The table below lists the ionisation energy, surface energy, minimum direct gap and electron affinity of 7 films with (001) faces. All values were calculated with PBE in VASP.

| crystal | crystal structure | film | ionisation energy (eV) | surface energy (J/m²) | minimum direct gap (eV) | electron affinity (eV) |
|---|---|---|---|---|---|---|
| SnF2(001) | P4_12_12 | 8.5 Å | 5.914 | 0.03 | 4.4 | 2.00 |
| TlCl(001) | rock salt | 16.3 Å | 5.476 | 0.07 | 2.7 | 2.76 |
| PbS(001) | rock salt | 17.7 Å | 4.466 | 0.17 | 1.1 | 3.36 |
| NaVO3(001) | C2/c | 8.4 Å | 6.550 | 0.36 | 2.9 | 3.63 |
| CaWO4(001) | I4_1/a | 5.8 Å | 7.551 | 0.38 | 4.3 | 3.29 |
| TiO2(001) | I4_1/amd | 19.4 Å | 6.238 | 1.02 | 1.7 | 4.84 |
| SiO2(001) | rutile | 12.1 Å | 6.711 | 2.58 | 2.4 | 4.29 |

The surface energy ranges from 0.03 J/m² for SnF2(001) to 2.58 J/m² for SiO2(001). In general, the surface energy rises with the electron affinity, though not in every case.

The tendency does not hold for PbS(001) and CaWO4(001). Of the two, PbS(001) has the larger electron affinity, at 3.36 eV compared with 3.29 eV. Its surface energy, however, is lower: 0.17 J/m² compared with 0.38 J/m². A mean surface energy of 1.08 J/m² is found for the 4 crystals that contain oxygen. The rest of the table gives a mean of 0.09 J/m².